# Films with (0001) faces that contain zirconium: mean nearest-neighbour distance and density of states near the Fermi level

The table lists mean nearest-neighbour distance and density of states near the Fermi level for 10 films with (0001) faces that contain zirconium. I calculated all values with PBEsol in GPAW.

```
crystal          crystal structure                     film  mean nearest-neighbour distance (Å)  DOS within 0.2 eV of the Fermi level (states/eV per atom)
ZrCu2P2(0001)                P-3m1                   18.3 Å                                2.334                                                       0.17
ZrTaSi4(0001)                    –   9 Å, Zr at the surface                                2.576                                                       0.60
Zr2Ti11(0001)                    –  12 Å, Zr at the surface                                2.686                                                       0.90
Zr3Nb3Al2(0001)                  –  10 Å, Nb at the surface                                2.803                                                       1.12
ZrTi3(0001)               P6_3/mmc                    7.0 Å                                2.823                                                       1.91
Na3Zr3Al2(0001)                  –  10 Å, Na at the surface                                2.960                                                       0.93
Zr3Al(0001)                      –  10 Å, Zr at the surface                                2.962                                                       1.52
Zr3Hf3Al2(0001)                  –  10 Å, Hf at the surface                                2.969                                                       1.45
Zr(0001)                       hcp                   12.8 Å                                3.052                                                       1.26
Zr3Hf(0001)               P6_3/mmc                    7.6 Å                                3.055                                                       1.60
```

A higher density of states near the Fermi level tends to go with a larger mean nearest-neighbour distance, though not in every case. One exception: ZrTi3(0001) has a higher density of states near the Fermi level than Zr(0001), 1.91 states/eV per atom against 1.26 states/eV per atom, but its mean nearest-neighbour distance is smaller, 2.823 Å against 3.052 Å.